## Table of formation energy, volume per atom, density of states near the Fermi level and density for crystals that contain phosphorus

This entry collects formation energy, volume per atom, density of states near the Fermi level and density for 6 crystals that contain phosphorus. None of the values is measured: I calculated all of them in VASP 6.6.1 with PBEsol.

```json
[
  {"crystal": "EuZn2AsP", "structure": "P3m1", "formation energy (eV/atom)": -0.72, "volume per atom (Å³)": 19.784, "DOS within 0.2 eV of the Fermi level (states/eV per atom)": 0.69, "density (g/cm³)": 6.5},
  {"crystal": "CrFeAsP", "structure": "P3m1", "formation energy (eV/atom)": -0.33, "volume per atom (Å³)": 13.346, "DOS within 0.2 eV of the Fermi level (states/eV per atom)": 0.64, "density (g/cm³)": 6.6},
  {"crystal": "SnP", "structure": "I4mm", "formation energy (eV/atom)": -0.07, "volume per atom (Å³)": 21.634, "DOS within 0.2 eV of the Fermi level (states/eV per atom)": 0.25, "density (g/cm³)": 5.7},
  {"crystal": "W3P2C", "structure": "R32", "formation energy (eV/atom)": -0.21, "volume per atom (Å³)": 12.992, "DOS within 0.2 eV of the Fermi level (states/eV per atom)": 0.40, "density (g/cm³)": 13.3},
  {"crystal": "EuZn2BiP", "structure": "P3m1", "formation energy (eV/atom)": -0.46, "volume per atom (Å³)": 22.796, "DOS within 0.2 eV of the Fermi level (states/eV per atom)": 0.45, "density (g/cm³)": 7.6},
  {"crystal": "Al2In3Sb4P", "structure": "R3m", "formation energy (eV/atom)": -0.07, "volume per atom (Å³)": 30.497, "DOS within 0.2 eV of the Fermi level (states/eV per atom)": 0.04, "density (g/cm³)": 5.0}
]
```

On the whole, the volume per atom is smaller where the density is higher. The tendency does not hold for EuZn2BiP and EuZn2AsP: with 7.6 g/cm³ the density of EuZn2BiP is higher than the 6.5 g/cm³ of EuZn2AsP, while the volume per atom of EuZn2BiP, 22.796 Å³, is larger than that of EuZn2AsP, 19.784 Å³. Density is mean atomic mass over volume per atom. For EuZn2BiP the mean mass is 104.5 u, for EuZn2AsP it is 77.7 u, and this difference more than makes up for the larger volume per atom of EuZn2BiP.